Results for crystals that contain arsenic: effective electron mass, minimum direct gap and formation energy

Calculations were carried out with Quantum ESPRESSO 7.5 at the PBE level for 10 crystals that contain arsenic. The effective electron mass, minimum direct gap and formation energy obtained are listed below.

| crystal | structure | electron mass (mₑ) | minimum direct gap (eV) | formation energy (eV/atom) |
|---|---|---|---|---|
| Al5B2As5P2 | R3m | 0.114 | 0.390 | −0.232 |
| Ga3As2P | Cm | 0.042 | 0.569 | −0.358 |
| Li3SbAs2O6 | C2/m | 0.419 | 0.698 | −1.212 |
| Ga7AsP6 | Imm2 | 0.088 | 1.277 | −0.414 |
| MgSiAs2 | Pna2_1 | 0.389 | 1.494 | −0.313 |
| TaPbAsO6 | P312 | 0.531 | 1.526 | −1.824 |
| Al7As5P2 | R3m | 0.329 | 1.931 | −0.524 |
| LiZnAsO4 | I-4 | 0.472 | 3.435 | −1.531 |
| LiScAs2O7 | C2 | 0.596 | 3.523 | −1.876 |
| Li3AsO4 | Pnma | 0.623 | 4.247 | −1.892 |

The formation energy and the effective electron mass are found to change in opposite directions in most cases. A departure from this tendency is seen for Al5B2As5P2 and Ga3As2P. Although the formation energy of Al5B2As5P2 (−0.232 eV/atom) is higher than that of Ga3As2P (−0.358 eV/atom), its effective electron mass is larger, at 0.114 mₑ against 0.042 mₑ.